Table of minimum direct gaps for crystals that contain tellurium

The table lists minimum direct gaps for 8 crystals that contain tellurium, calculated with r2SCAN+D3(BJ) in GPAW. The crystal structures had been relaxed with r2SCAN before these calculations. Unlike the other columns, the mean atomic mass is taken from the formula.

| crystal | structure | minimum direct gap (eV) | mean atomic mass (u) |
|---|---|---|---|
| Ga2TeSeS | Cc | 2.361 | 75.6 |
| Mg2AlAgTe4 | I-42m | 2.306 | 86.7 |
| Ga2Te5 | I4/m | 1.359 | 111.1 |
| Sb2TeSeS | Cc | 1.248 | 96.4 |
| InCu2BTe4 | I-4 | 1.087 | 95.4 |
| ZnCd4HgTe6 | Pm | 0.880 | 123.4 |
| Zn3HgTe4 | P3m1 | 0.879 | 113.4 |
| CdCu2SnTe4 | I-42m | 0.156 | 108.6 |

In most cases a crystal with a higher mean atomic mass has a smaller minimum direct gap. Compared with InCu2BTe4, Ga2Te5 has the higher mean atomic mass (111.1 u against 95.4 u), yet its minimum direct gap of 1.359 eV is larger than the 1.087 eV of InCu2BTe4. The tendency fails for ZnCd4HgTe6 and CdCu2SnTe4 too: although the mean atomic mass of ZnCd4HgTe6 (123.4 u) is higher than that of CdCu2SnTe4 (108.6 u), its minimum direct gap (0.880 eV) is larger than that of CdCu2SnTe4 (0.156 eV). Of all entries, Ga2TeSeS has the largest minimum direct gap and CdCu2SnTe4 the smallest minimum direct gap, at 2.361 eV and 0.156 eV.